Computed mean nearest-neighbour distance and surface energy of films that contain nitrogen

We run MACE with MACE-MPA-0 on 9 films that contain nitrogen and report their calculated mean nearest-neighbour distance and surface energy in the table.

| crystal | crystal structure | film | mean nearest-neighbour distance (Å) | surface energy (J/m²) |
|---|---|---|---|---|
| Ti2CN(10-10) | P-3m1 | 5.2 Å | 2.0578 | 2.76 |
| ZrHfN2(11-20) | P-6m2 | 4.7 Å | 2.1233 | 2.24 |
| ZrTiN(100) | Pmn2_1 | 4.7 Å | 2.0209 | 2.12 |
| HfMoCN(11-20) | P3m1 | 8.8 Å | 2.0999 | 2.06 |
| ZnAlNO(100) | Pca2_1 | 13.7 Å | 1.8595 | 1.49 |
| Ge2N2O(110) | Imm2 | 5.9 Å | 1.7750 | 1.47 |
| ZnMoN2(11-20) | P6_3/mmc | 4.3 Å | 1.9007 | 1.28 |
| NbNO(110) | I4_1md | 7.0 Å | 1.9135 | 1.24 |
| AlGa2As2N(010) | Imm2 | 3.8 Å | 2.1457 | 0.44 |

Across the table, the mean nearest-neighbour distance gives no clear guide to the surface energy. The surface energy reaches its maximum for Ti2CN(10-10) (2.76 J/m²) and its minimum for AlGa2As2N(010) (0.44 J/m²).